## Calculated ionisation energy and minimum direct gap for films with (010) faces that contain nitrogen

The table lists the ionisation energy and minimum direct gap of 7 films with (010) faces that contain nitrogen, calculated with optB88-vdW in CP2K 2026.2. These calculations use structures previously relaxed with PBEsol.

\begin{tabular}{lrrrr}
\hline
crystal & crystal structure & film & ionisation energy (eV) & minimum direct gap (eV) \\
\hline
Y2Sc3N5(010) & Immm & 9.3 Å & 3.59 & 0.18 \\
Y4InN5(010) & Immm & 4.8 Å & 3.61 & 1.26 \\
YSc3InN5(010) & Imm2 & 4.6 Å & 3.97 & 1.15 \\
Sc2AlIn2N5(010) & Imm2 & 9.1 Å & 4.48 & 1.16 \\
AlBN2(010) & Cm & 4.1 Å & 5.08 & 1.56 \\
K4TeC4S3N4(010) & – & 13 Å, Te at the surface & 5.64 & 3.58 \\
KCSN(010) & – & 13 Å, S at the surface & 6.13 & 4.18 \\
\hline
\end{tabular}

Crystals with a larger minimum direct gap mostly have a higher ionisation energy as well. The trend fails for Y4InN5(010) against YSc3InN5(010): Y4InN5(010) leads in minimum direct gap (1.26 eV against 1.15 eV), but its ionisation energy is lower (3.61 eV against 3.97 eV). At 4.18 eV, the minimum direct gap of KCSN(010) is the largest in the set. Y2Sc3N5(010) has the smallest, 0.18 eV.